**Mean nearest-neighbour distance and minimum optical phonon frequency of crystals of space group I4/mmm that contain sulfur**

The table below lists 16 crystals of space group I4/mmm that contain sulfur with their mean nearest-neighbour distance and minimum optical phonon frequency, all calculated with PET-OMAD-S in UPET.

```
crystal     mean nearest-neighbour distance (Å)  min. optical phonon at Γ (cm⁻¹)
Pb5SeS4                                  2.9442                             22.2
SnPb2SeS2                                2.9242                             29.9
Ba3La2S6                                 2.7973                            -69.1
ZnPb3Se2S2                               2.7442                            -93.3
MgPb2SeS2                                2.7214                             33.2
MgSn2SeS2                                2.6966                             27.6
Cd2SnS3                                  2.6904                             45.3
MgGe2SeS2                                2.6745                            -86.7
Ba3Lu2S6                                 2.6697                             24.5
Ba2ZrS4                                  2.6582                             48.4
Ba3Sc2S6                                 2.6210                             43.3
V2TlS2                                   2.5399                             41.2
SrLi2Ta2S7                               2.4689                            -86.8
CsS2                                     2.4393                             97.3
TlNi2S2                                  2.4252                             35.7
ZnBe3Se2S2                               2.3439                           -330.0
```

The highest minimum optical phonon frequency in the table belongs to CsS2 (97.3 cm⁻¹). The lowest minimum optical phonon frequency belongs to ZnBe3Se2S2 (-330.0 cm⁻¹). In this table, the mean nearest-neighbour distance and the minimum optical phonon frequency show no clear relation to each other. The series MgGe2SeS2 -86.7 cm⁻¹, MgSn2SeS2 27.6 cm⁻¹, MgPb2SeS2 33.2 cm⁻¹ changes only one element, taken from successive rows of one group. The minimum optical phonon frequency grows at every step. The negative values in the phonon table should not be read literally. They represent imaginary frequencies, which signal that this form of the structure is not stable.